# Rubidium vacancies: outward shift of the neighbours and maximum gap near the Fermi level

The table lists outward shift of the neighbours and maximum gap near the Fermi level for 11 rubidium vacancies, calculated with PBEsol in Quantum ESPRESSO.

| crystal | crystal structure | defect | mean outward shift of neighbours (Å) | max. gap near the Fermi level (eV) |
|---|---|---|---|---|
| Rb4TiSe4 | P-43m | Rb vacancy, cell of 35 atoms | -0.01 | 2.15 |
| RbNbO3 | Amm2 | Rb vacancy, cell of 29 atoms | 0.01 | 2.27 |
| RbMgF3 | P6_3/mmc | Rb vacancy (site 1 of 2), cell of 29 atoms | 0.03 | 6.95 |
| Rb2KTaO8 | I-42m | Rb vacancy, cell of 23 atoms | 0.03 | 3.31 |
| Rb2MnTe2 | Ibam | Rb vacancy, cell of 29 atoms | 0.03 | 0.68 |
| Rb2Zr3OF12 | R-3m | Rb vacancy (site 3 of 3), cell of 35 atoms | 0.08 | 5.64 |
| RbBr | rock salt | Rb vacancy, cell of 31 atoms | 0.11 | 4.31 |
| CsRbO | half-Heusler | Rb vacancy, −0.5% biaxial strain in the (001) plane, cell of 23 atoms | 0.15 | 1.64 |
| RbCdF3 | cubic perovskite | Rb vacancy, cell of 39 atoms | 0.16 | 3.17 |
| CsRbKCrF6 | F-43m | Rb vacancy, cell of 39 atoms | 0.17 | 2.36 |
| CsRbH2 | R-3m | Rb vacancy, cell of 27 atoms | 0.36 | 2.50 |

Knowing the outward shift of the neighbours of a crystal in this set says little about its maximum gap near the Fermi level.